### Calculated elastic constant C33, elastic constant C13 and Poisson's ratio of crystals that contain zinc

Calculations with SevenNet-0, carried out in SevenNet, provided the elastic constant C33, elastic constant C13 and Poisson's ratio of the 10 crystals that contain zinc given in the table.

| crystal | structure | C33 (GPa) | C13 (GPa) | Poisson's ratio |
|---|---|---|---|---|
| MgZnCd2O4 | P4/mmm | 206 | 125.71 | 0.3539 |
| MgHf2ZnO6 | R3 | 209 | 94.26 | 0.3370 |
| MgZn4O5 | R3m | 210 | 83.01 | 0.3612 |
| ZnInNiSn | P3m1 | 124 | 60.93 | 0.3886 |
| Mg6ZnSe7 | R-3m | 117 | 43.73 | 0.3222 |
| MgZnTe2 | P4/mmm | 90 | 41.36 | 0.3262 |
| ZnSnBi2O6 | R3 | 104 | 40.39 | 0.3545 |
| ZnAgPO4 | I-4 | 51 | 39.45 | 0.3426 |
| Zn4TeSe3 | P3m1 | 92 | 33.85 | 0.3421 |
| Zn2HgTe2Se | P3m1 | 74 | 30.46 | 0.3565 |

The Poisson's ratio is highest for ZnInNiSn (0.3886) and lowest for Mg6ZnSe7 (0.3222). For the crystals in the table, the Poisson's ratio gives no clear indication of the elastic constant C33.